**Table of outward shift of the neighbours, defect formation energy and maximum shift of a host atom for germanium vacancies**

We calculated the outward shift of the neighbours, defect formation energy and maximum shift of a host atom of 19 germanium vacancies with PET-OMAD-S. The calculations were run in UPET 0.3.1. The results are in the table.

```
crystal     crystal structure                                                      defect  mean outward shift of neighbours (Å)  defect formation energy (eV)  max. shift of a host atom (Å)
Si2GeC                    R3m                                Ge vacancy, cell of 27 atoms                                -0.368                        -0.782                          0.508
Ge7Pb                    P3m1                  Ge vacancy (site 3 of 7), cell of 31 atoms                                -0.443                         0.070                          0.465
Ge3C                     P3m1                  Ge vacancy (site 4 of 6), cell of 31 atoms                                -0.439                         0.080                          0.499
AlGeAsSe               P4/mmm                                Ge vacancy, cell of 31 atoms                                 0.010                         0.109                          0.142
Ge6Te3SeS2                 P1                  Ge vacancy (site 5 of 6), cell of 23 atoms                                 0.002                         0.265                          0.476
Ge6TeSe5                   Cm                  Ge vacancy (site 4 of 4), cell of 35 atoms                                 0.032                         0.267                          0.226
Ge5As3                  Pm-3m                 Ge vacancy (next to 6 Ge), cell of 31 atoms                                 0.150                         0.728                          0.150
PdPtSiGe                   Pm  Ge vacancy (next to 4 Pd, 2 Pt and 2 Si), cell of 31 atoms                                -0.010                         1.177                          0.085
SiGe2Pb                    Cm                  Ge vacancy (site 3 of 4), cell of 31 atoms                                -0.383                         1.243                          0.612
W5Si6Ge4                   Cm                  Ge vacancy (site 2 of 4), cell of 29 atoms                                -0.040                         1.528                          0.180
Ge7Sn                   I-42m                  Ge vacancy (site 3 of 3), cell of 31 atoms                                -0.464                         1.927                          0.472
Pd4SiGe                   P-6                  Ge vacancy (9-fold site), cell of 35 atoms                                -0.094                         2.007                          0.151
Si4GeSn                   P-1                                Ge vacancy, cell of 35 atoms                                -0.388                         2.366                          0.594
Si3Ge5                   P3m1                  Ge vacancy (site 4 of 5), cell of 31 atoms                                -0.339                         2.374                          0.400
SiGe2                I4_1/amd                                Ge vacancy, cell of 29 atoms                                -0.462                         2.729                          0.576
Si4Ge5Sn                  I-4                 Ge vacancy (next to 4 Si), cell of 39 atoms                                -0.528                         2.907                          0.549
Si7Ge                   I-42m                                Ge vacancy, cell of 31 atoms                                -0.244                         3.361                          0.255
Si4Ge3Sn                 P3m1                 Ge vacancy (next to 4 Si), cell of 31 atoms                                -0.193                         3.362                          0.320
Ta6GeSn                  Pm-3                                Ge vacancy, cell of 31 atoms                                 0.007                         4.450                          0.011
```

Crystals with a larger outward shift of the neighbours mostly have a smaller maximum shift of a host atom. This is a trend, not a strict rule. Compare the Ge vacancy in Ge6Te3SeS2 with the Ge vacancy in Si7Ge. The outward shift of the neighbours is larger for the Ge vacancy in Ge6Te3SeS2 (0.002 Å) than for the Ge vacancy in Si7Ge (-0.244 Å). But the maximum shift of a host atom of the Ge vacancy in Ge6Te3SeS2 (0.476 Å) is larger than that of the Ge vacancy in Si7Ge (0.255 Å). The Ge vacancy in SiGe2Pb and the Ge vacancy in Ge7Sn do not follow the trend either. The maximum shift of a host atom of the Ge vacancy in SiGe2Pb (0.612 Å) is larger than the maximum shift of a host atom of the Ge vacancy in Ge7Sn (0.472 Å). This is even though the outward shift of the neighbours of the Ge vacancy in SiGe2Pb (-0.383 Å) is larger than that of the Ge vacancy in Ge7Sn (-0.464 Å). Of all the crystals, the Ge vacancy in SiGe2Pb has the largest maximum shift of a host atom (0.612 Å). The Ge vacancy in Ta6GeSn has the smallest maximum shift of a host atom (0.011 Å). The defects are neutral. Their energies are for atoms exchanged with the pure elements.